For each of 12 point defects in crystals that contain nitrogen, the file records the maximum shift of a host atom, outward shift of the neighbours and defect formation energy as calculated with PET-OMAD-S using UPET 0.3.1.

| crystal | crystal structure | defect | max. shift of a host atom (Å) | mean outward shift of neighbours (Å) | defect formation energy (eV) |
|---|---|---|---|---|---|
| B3AsN2 | P3m1 | B vacancy (next to 3 N), cell of 53 atoms | 1.6 | 0.174 | −2.5 |
| ZrNbCN | P4/mmm | C vacancy, +3.6% biaxial strain in the (001) plane, cell of 31 atoms | 0.2 | 0.130 | 0.2 |
| TiMoN2 | P-3m1 | Ti-on-Mo antisite, cell of 36 atoms | 0.0 | −0.028 | −2.2 |
| ScAl2InN4 | P2/m | In-on-Al antisite (site 1 of 2), cell of 32 atoms | 0.1 | 0.123 | 3.8 |
| TiNbCN | P-6m2 | N vacancy (next to 1 Nb and 4 Ti), cell of 35 atoms | 0.1 | 0.083 | 3.5 |
| TaWCN | Pmm2 | N-on-C antisite, cell of 32 atoms | 0.0 | 0.007 | −0.9 |
| HfTiRuN3 | P3m1 | Ru vacancy, cell of 23 atoms | 0.1 | 0.074 | −1.7 |
| Hf4C3N | R-3m | N vacancy, cell of 31 atoms | 0.0 | 0.041 | 4.0 |
| Ti4C3N | Pm-3m | C-on-N antisite, cell of 32 atoms | 0.0 | −0.002 | 2.3 |
| Ti5CN4 | C2/m | C-on-N antisite (site 2 of 2), cell of 30 atoms | 0.0 | −0.016 | 1.8 |
| Ta2NbN3 | P-6 | Ta vacancy (6-fold site), cell of 35 atoms | 0.1 | 0.073 | 4.0 |
| Hf4SiCN2 | C2/m | Si-on-N antisite, cell of 24 atoms | 0.2 | 0.112 | 3.3 |

Of the crystals listed, the Ti-on-Mo antisite in TiMoN2 has the smallest outward shift of the neighbours (−0.028 Å) and the B vacancy in B3AsN2 the largest (0.174 Å). In most cases, the entries with a larger maximum shift of a host atom are also those with a larger outward shift of the neighbours. One counter-example is the Si-on-N antisite in Hf4SiCN2, whose maximum shift of a host atom of 0.2 Å is larger than the 0.1 Å of the In-on-Al antisite in ScAl2InN4. Even so, its outward shift of the neighbours is smaller, at 0.112 Å compared with 0.123 Å. The mean outward shift of the neighbours is 0.022 Å for the 5 crystals that contain titanium and 0.094 Å for those that do not.

The pure elements serve as the source and sink of exchanged atoms, and all defects are neutral.